The table below holds the work function and density of states near the Fermi level of 10 films that contain aluminium, obtained from PBE calculations performed in VASP. All structures had been relaxed with PBEsol prior to these calculations.

| crystal | crystal structure | film | work function (eV) | DOS within 0.2 eV of the Fermi level (states/eV per atom) |
|---|---|---|---|---|
| VAl(11-20) | WC type | 6.8 Å | 4.0 | 1.07 |
| LuAlNiRe(110) | F-43m | 8.9 Å | 3.2 | 1.03 |
| Al2CoIr(110) | – | 8 Å, Al at the surface | 4.9 | 0.62 |
| TiTaAl6(010) | C2/m | 9.5 Å | 4.4 | 0.58 |
| Al2CoCu(010) | Pmn2_1 | 9.4 Å | 4.3 | 0.57 |
| Al3Ni(010) | C2/m | 8.3 Å | 4.3 | 0.41 |
| Al3Cu(111) | Cu3Au type | 6.7 Å | 4.1 | 0.41 |
| Al6Cu(100) | C2/m | 11.2 Å | 4.2 | 0.40 |
| AlCu(11-20) | WC type | 11.0 Å | 4.0 | 0.28 |
| ZrAl2B6(10-11) | – | 12 Å, Zr at the surface | 3.9 | 0.20 |

Al2CoIr(110) has the largest work function in the table at 4.9 eV, while LuAlNiRe(110) has the smallest at 3.2 eV. No consistent trend connects the work function with the density of states near the Fermi level here.